# Crystals that contain titanium: net spin moments per atom

Below are net spin moments per atom of 18 crystals that contain titanium, calculated with PBE using Quantum ESPRESSO 7.5. The mean atomic mass is not a calculated result. It follows from the formula.

| crystal | structure | net moment per atom (μB) | mean atomic mass (u) |
|---|---|---|---|
| Ti3NbO8 | C2/m | 0.038 | 30.37 |
| Ti2O3 | P-31c | 0.062 | 28.75 |
| HfTi2TaO8 | Pmmm | 0.052 | 48.60 |
| TiNbMo2O8 | Pmmm | 0.040 | 38.39 |
| Ti2CrWN4 | P-3m1 | 0.261 | 48.45 |
| Ti4Al4NiCu3 | Pm | 0.344 | 45.73 |
| Ba2TiVS6 | P-3m1 | 0.022 | 56.58 |
| TiNbV2O8 | Pmmm | 0.234 | 30.89 |
| TiTl3F6 | Fm-3m | 0.077 | 77.50 |
| Mg7Ti | Fm-3m | 0.195 | 27.25 |
| Ti2FeRuO6 | R3 | 0.400 | 34.86 |
| Ti3Co2NiGe3 | Amm2 | 0.101 | 59.78 |
| TiFeSb4 | I422 | 0.367 | 98.46 |
| ZrTi2Cr2N5 | R3m | 0.432 | 36.10 |
| TiNbV2O8 | Cmm2 | 0.250 | 30.89 |
| Ti3VO8 | Immm | 0.083 | 26.88 |
| Hf2TiVN4 | P2/m | 0.155 | 63.98 |
| HfTi2NbO8 | Pm | 0.060 | 41.26 |

Sorting the table by mean atomic mass leaves the net spin moment per atom without any clear pattern. Averaged over the 3 crystals that contain nitrogen, the net spin moment per atom is 0.283 μB. The remaining crystals average 0.155 μB. Net spin moment per atom ranges from 0.022 μB for Ba2TiVS6 up to 0.432 μB for ZrTi2Cr2N5. These results say nothing about whether every crystal here can be made. Some are known only on paper.